Screening results: mean nearest-neighbour distance and density of states near the Fermi level for crystals with the antifluorite structure

For this screening we calculated the mean nearest-neighbour distance and density of states near the Fermi level of 7 crystals with the antifluorite structure using MS2 as implemented in GPAW, and the results are collected in the table. Mean atomic masses are included for reference. They come from the formulas, not from the calculations.

| crystal | mean nearest-neighbour distance (Å) | DOS within 0.2 eV of the Fermi level (states/eV per atom) | mean atomic mass (u) |
|---|---|---|---|
| Mg2Pb | 2.96 | 0.1 | 85.3 |
| Sn2C | 2.71 | 0.3 | 83.1 |
| Ga2Au | 2.63 | 0.3 | 112.1 |
| Al2Au | 2.60 | 0.3 | 83.6 |
| In2Au | 2.81 | 0.3 | 142.2 |
| Rh2As | 2.46 | 0.3 | 93.6 |
| Al2Pt | 2.56 | 0.4 | 83.0 |

Among these crystals, Mg2Pb has the largest mean nearest-neighbour distance, at 2.96 Å, while Rh2As has the smallest mean nearest-neighbour distance, at 2.46 Å. There is a general tendency for a larger mean nearest-neighbour distance to come with a lower density of states near the Fermi level, with some exceptions. Compare Al2Pt with Rh2As: the mean nearest-neighbour distance is larger for Al2Pt (2.56 Å against 2.46 Å), while the density of states near the Fermi level is higher (0.4 states/eV per atom against 0.3 states/eV per atom). A clean group trend shows up in Al2Au 2.60 Å, Ga2Au 2.63 Å, In2Au 2.81 Å. As one element moves down its group, the mean nearest-neighbour distance goes up each time.